### Crystals that contain niobium and their formation energy, volume per atom and density of states near the Fermi level

Below you'll find 18 crystals that contain niobium with their formation energy, volume per atom and density of states near the Fermi level. These are calculated values. The method was PBEsol, run in VASP.

\begin{tabular}{lrrrr}
\hline
crystal & structure & formation energy (eV/atom) & volume per atom (Å³) & DOS within 0.2 eV of the Fermi level (states/eV per atom) \\
\hline
BaSrNbPbO6 & Pmmm & -2.445 & 15.2 & 0.06 \\
BaNbPO2 & P4/mmm & -1.949 & 16.9 & 0.26 \\
ZrHfNbN3 & Imm2 & -1.737 & 11.2 & 0.32 \\
Zr2HfNb2N5 & I4mm & -1.674 & 11.2 & 0.34 \\
HfNbN2 & Pmmn & -1.649 & 10.9 & 0.30 \\
Zr2NbCN2 & Imm2 & -1.455 & 11.6 & 0.33 \\
Nb3V2CN4 & Amm2 & -1.101 & 9.9 & 0.41 \\
Zr2Nb2C3N & R-3m & -0.935 & 11.7 & 0.35 \\
Zr2Nb2MoC5 & R-3m & -0.577 & 11.5 & 0.33 \\
TiNbAl6 & C2/m & -0.420 & 15.6 & 0.33 \\
HfNbSi2 & P4/mmm & -0.409 & 17.5 & 0.62 \\
Nb2NiPt & P2/m & -0.397 & 14.9 & 0.95 \\
NbSi2 & P6/mmm & -0.187 & 14.4 & 0.50 \\
Ti2NbSiC4 & P3m1 & -0.061 & 12.4 & 0.45 \\
NbW2Mo2 & Fmmm & -0.040 & 15.9 & 0.49 \\
Nb3W2 & Fmmm & -0.034 & 16.6 & 0.76 \\
NbCu & CsCl type & 0.199 & 14.7 & 0.66 \\
NbSi2Ge2C & P3m1 & 0.215 & 15.4 & 0.39 \\
\hline
\end{tabular}

Nb2NiPt has the highest density of states near the Fermi level in the table, at 0.95 states/eV per atom. BaSrNbPbO6 has the lowest, at 0.06 states/eV per atom. Crystals with a higher density of states near the Fermi level mostly have a higher formation energy as well. It is a tendency, not a strict rule. Against this, Nb2NiPt has a higher density of states near the Fermi level than NbSi2Ge2C (0.95 states/eV per atom against 0.39 states/eV per atom). Its formation energy, -0.397 eV/atom, is lower than that of NbSi2Ge2C, 0.215 eV/atom.